For 10 crystals of space group P3m1, we calculated the elastic constant C12, elastic constant C44, mean nearest-neighbour distance and Young's modulus with SevenNet-0, using SevenNet, and gathered the results in the table.

| crystal | C12 (GPa) | C44 (GPa) | mean nearest-neighbour distance (Å) | Young's modulus (GPa) |
|---|---|---|---|---|
| LaY | 27.32 | 4.90 | 3.6175 | 13.3 |
| GaIn2As2P | 35.28 | 18.32 | 2.5293 | 56.5 |
| In3TlP4 | 37.86 | 20.43 | 2.5753 | 63.7 |
| Si3Ge2Sn | 46.15 | 22.37 | 2.4579 | 63.5 |
| AlCuPt | 147.09 | 27.85 | 2.5282 | 84.5 |
| Zr3Ni2PdSi3 | 130.13 | 35.77 | 2.4829 | 58.7 |
| MnCo9PdPt | 139.67 | 39.50 | 2.5058 | 137.0 |
| Fe8W3Mo | 231.27 | 69.30 | 2.4434 | 232.9 |
| Ta2NbCN2 | 167.26 | 98.07 | 2.2245 | 338.8 |
| Zr4Hf2CN5 | 183.45 | 123.42 | 2.2884 | 279.7 |

The Young's modulus generally follows the elastic constant C44. Crystals with a higher elastic constant C44 mostly show a higher Young's modulus, even if not all of them do. Zr3Ni2PdSi3 and In3TlP4 go against this trend. Zr3Ni2PdSi3 has the higher elastic constant C44 (35.77 GPa against 20.43 GPa), yet its Young's modulus is lower, at 58.7 GPa against 63.7 GPa. Ta2NbCN2 has the highest Young's modulus in the table, at 338.8 GPa, and LaY the lowest, at 13.3 GPa.